Calculated work function and surface energy of films with (100) faces

We calculated the work function and surface energy of 12 films with (100) faces with PBE, using SIESTA, and list them in the following table.

```
crystal        crystal structure    film  work function (eV)  surface energy (J/m²)
Nb2As3P(100)                C2/m  13.8 Å                 4.9                  0.956
PdPtSi2(100)              Pmn2_1   7.1 Å                 4.6                  1.485
MoAs(100)                   Pnma   9.1 Å                 4.6                  2.005
PdGe(100)                   Pnma  11.7 Å                 4.5                  1.330
RuCS(100)                 Pmn2_1   5.7 Å                 4.4                  0.877
InNi2Sb(100)              Pmn2_1   7.6 Å                 4.2                  1.169
Ga2InBi3(100)              I-4m2   7.0 Å                 4.0                  0.331
TaVN2(100)                  Imm2   8.5 Å                 3.9                  3.243
LaAl3Au(100)                I4mm   8.8 Å                 3.7                  1.294
LiCu3(100)                I4/mmm   9.1 Å                 3.6                  1.361
Nb4CN2(100)               I4/mmm  11.1 Å                 3.1                  1.660
Ba4Sr(100)                  I4/m   5.4 Å                 0.7                  0.614
```

Knowing the work function of a crystal here says little about its surface energy. Values of surface energy range from 0.331 J/m² for Ga2InBi3(100) to 3.243 J/m² for TaVN2(100).